# Calculated volume per atom and band gap of crystals of space group Imm2 that contain oxygen

The volume per atom and band gap of 6 crystals of space group Imm2 that contain oxygen were calculated with PBEsol, using the unnamed plane-wave code, and are collected in the table.

| crystal | volume per atom (Å³) | band gap (eV) |
|---|---|---|
| Ba3In2Te3O3 | 28.3 | 0.00 |
| Hf2Ti4TaNbO16 | 11.3 | 0.00 |
| Cu2GeO3 | 11.7 | 0.00 |
| LuYIn2O6 | 13.2 | 1.95 |
| LuYGa2O6 | 10.9 | 3.72 |
| LuYAl2O6 | 10.0 | 4.49 |

The band gap decreases steadily down the group in LuYAl2O6 4.49 eV, LuYGa2O6 3.72 eV, LuYIn2O6 1.95 eV. There is a general tendency for the band gap to decrease as the volume per atom increases. Compare LuYIn2O6 with Hf2Ti4TaNbO16: the volume per atom is 13.2 Å³ and 11.3 Å³ respectively, so LuYIn2O6 has the larger volume per atom, yet its band gap is larger (1.95 eV against 0.00 eV). Band gaps calculated with PBEsol are usually smaller than measured ones.